## Table of band gap and ionisation energy for films with (100) faces

LDA calculations in Quantum ESPRESSO give the band gap and ionisation energy of the 11 films with (100) faces listed here.

| crystal | crystal structure | film | band gap (eV) | ionisation energy (eV) |
|---|---|---|---|---|
| SiGe4(100) | C2/m | 17.1 Å, H-capped | 0.665 | 4.547 |
| Sc3Ga2N5(100) | C2/m | 10.4 Å | 0.844 | 4.984 |
| GaAlP2(100) | P-4m2 | 9.6 Å | 0.824 | 5.650 |
| ZnGeN2(100) | Pna2_1 | 10.8 Å | 1.099 | 5.759 |
| Zn4CdSe5(100) | I-4m2 | 8.0 Å | 1.578 | 5.760 |
| PbClF(100) | P4/nmm | 10.0 Å | 3.338 | 6.497 |
| SnO2(100) | I4_1/amd | 8.0 Å | 1.574 | 7.161 |
| HfSnO4(100) | Cmmm | 13.4 Å | 1.471 | 7.762 |
| ZnHgF4(100) | Cmmm | 14.0 Å | 1.257 | 8.133 |
| RbGaClF3(100) | – | 7 Å, Cl at the surface | 4.937 | 8.191 |
| SiO2(100) | P4_12_12 | 4.9 Å | 5.820 | 8.849 |

In most cases, the crystals with the larger band gap also have the higher ionisation energy. One exception is Zn4CdSe5(100). Its band gap is larger than that of ZnHgF4(100), 1.578 eV against 1.257 eV, but its ionisation energy is lower, 5.760 eV against 8.133 eV. For the 3 crystals that contain oxygen, the mean ionisation energy is 7.924 eV. For the rest it is 6.190 eV.